# Computed density of states near the Fermi level, formation energy and mean nearest-neighbour distance for crystals of space group C222

For 12 crystals of space group C222, the density of states near the Fermi level, formation energy and mean nearest-neighbour distance were computed with PBE using CP2K, and the results are given in the table.

```
crystal   DOS within 0.2 eV of the Fermi level (states/eV per atom)  formation energy (eV/atom)  mean nearest-neighbour distance (Å)
AuPdSn8                                                        0.44                      −0.125                               2.8694
Hf2TiSi6                                                       0.38                      −0.497                               2.6224
HfTa2Si6                                                       0.21                      −0.494                               2.6027
TiNb2Si6                                                       0.26                      −0.560                               2.5776
Ta2MoSi6                                                       0.31                      −0.473                               2.5632
Ta2VSi6                                                        0.42                      −0.442                               2.5349
TiMo2Si6                                                       0.37                      −0.473                               2.5274
Nb2CrSi6                                                       0.42                      −0.413                               2.5199
Ta2CrSi6                                                       0.40                      −0.372                               2.5164
Ti2CrSi6                                                       0.36                      −0.444                               2.5036
Ti2NbO6                                                        0.44                      −2.758                               1.8541
WGe2O6                                                         0.19                      −1.483                               1.7905
```

The largest mean nearest-neighbour distance belongs to AuPdSn8 (2.8694 Å), the smallest to WGe2O6 (1.7905 Å). For the crystals listed, the mean nearest-neighbour distance varies without any clear dependence on the formation energy.